# Results of a calculation of minimum optical phonon frequency and Debye temperature for crystals of three elements

We calculated the minimum optical phonon frequency and Debye temperature of 17 crystals of three elements with PET-OMat-S as implemented in UPET 0.3.1, and the table that follows reports the values obtained.

| crystal | min. optical phonon at Γ (cm⁻¹) | elastic Debye temperature (K) |
|---|---|---|
| MnCoB4 (Pmm2) | 229.8 | 900.65 |
| NiSiGe (half-Heusler) | 216.4 | 306.50 |
| Ta2Nb3N5 (C2) | 187.0 | 672.97 |
| AlCo3Ni4 (P2/m) | 140.8 | 469.91 |
| Ta2Nb2C3 (I4/mmm) | 139.7 | 516.67 |
| TaNbMo (P3m1) | 134.2 | 270.51 |
| TaFe6Si6 (P6/mmm) | 115.8 | 507.44 |
| FeNiAs4 (R-3m) | 84.6 | 288.01 |
| CdNiSn2 (P-3m1) | 77.4 | 227.76 |
| TaVO4 (P2_1/c) | 69.7 | 549.23 |
| HfSnS4 (Pc) | 58.4 | 306.03 |
| AlCoAg2 (R-3m) | 54.8 | 264.52 |
| Cu3Sn2Sb2 (Cm) | 54.3 | 177.42 |
| CaCdSn2 (P4/mmm) | 47.7 | 199.26 |
| In2Pd2Bi (P3m1) | 35.2 | 168.08 |
| Mn3CuAg2 (P3m1) | 22.9 | 282.65 |
| MnPtGe (P6_3/mmc) | -57.0 | 219.42 |

Crystals with a higher minimum optical phonon frequency tend to have a higher Debye temperature as well, although the trend is not strict. Not all crystals follow the trend, as NiSiGe and TaVO4 show. The minimum optical phonon frequency is higher for NiSiGe (216.4 cm⁻¹ versus 69.7 cm⁻¹), but the Debye temperature of NiSiGe, 306.50 K, is lower than that of TaVO4, 549.23 K. At the upper end of the minimum optical phonon frequency values stands MnCoB4 with 229.8 cm⁻¹, and at the lower end stands MnPtGe with -57.0 cm⁻¹. For the phonon frequencies tabulated below, a negative sign marks an imaginary frequency. Such a frequency signals that the structure, in the form used for the calculation, is not stable.